### Point defects in crystals that contain arsenic: density of states near the Fermi level, outward shift of the neighbours and maximum shift of a host atom

Below are 8 point defects in crystals that contain arsenic. Their density of states near the Fermi level, outward shift of the neighbours and maximum shift of a host atom were calculated using PBEsol as implemented in VASP 6.6.1.

| crystal | crystal structure | defect | DOS within 0.4 eV of the Fermi level (states/eV per atom) | mean outward shift of neighbours (Å) | max. shift of a host atom (Å) |
|---|---|---|---|---|---|
| CdCoAs | P4/nmm | As vacancy, cell of 23 atoms | 0.708 | 0.24 | 0.55 |
| Al3InAsN3 | P3m1 | As-on-N antisite (next to 1 Al), +3% biaxial strain in the (0001) plane, cell of 32 atoms | 0.110 | 0.79 | 0.79 |
| LiMnAs | P4/nmm | Mn-on-As antisite, cell of 24 atoms | 0.491 | -0.07 | 0.08 |
| NiAs | NiAs type | Ni-on-As antisite, cell of 32 atoms | 0.632 | 0.03 | 0.09 |
| Al2Ga3Sb4As | R3m | Sb-on-Al antisite (next to 1 As and 3 Sb), cell of 30 atoms | 0.118 | 0.27 | 0.66 |
| AlInSbAs | R3m | In-on-As antisite, cell of 28 atoms | 0.428 | 0.21 | 0.35 |
| NaFeAs | P4/nmm | Fe vacancy, cell of 23 atoms | 0.610 | -0.09 | 0.13 |
| Re3As2S3 | P-62m | S-on-Re antisite, cell of 24 atoms | 0.569 | 0.07 | 0.14 |

On the whole, the outward shift of the neighbours is larger where the maximum shift of a host atom is larger. One exception is the Fe vacancy in NaFeAs, whose maximum shift of a host atom of 0.13 Å is larger than the 0.08 Å of the Mn-on-As antisite in LiMnAs, whilst its outward shift of the neighbours, -0.09 Å, is smaller than -0.07 Å. The largest maximum shift of a host atom belongs to the As-on-N antisite in Al3InAsN3 (0.79 Å), the smallest maximum shift of a host atom to the Mn-on-As antisite in LiMnAs (0.08 Å). The 3 crystals that contain aluminium have a mean maximum shift of a host atom of 0.60 Å, against 0.20 Å for the rest.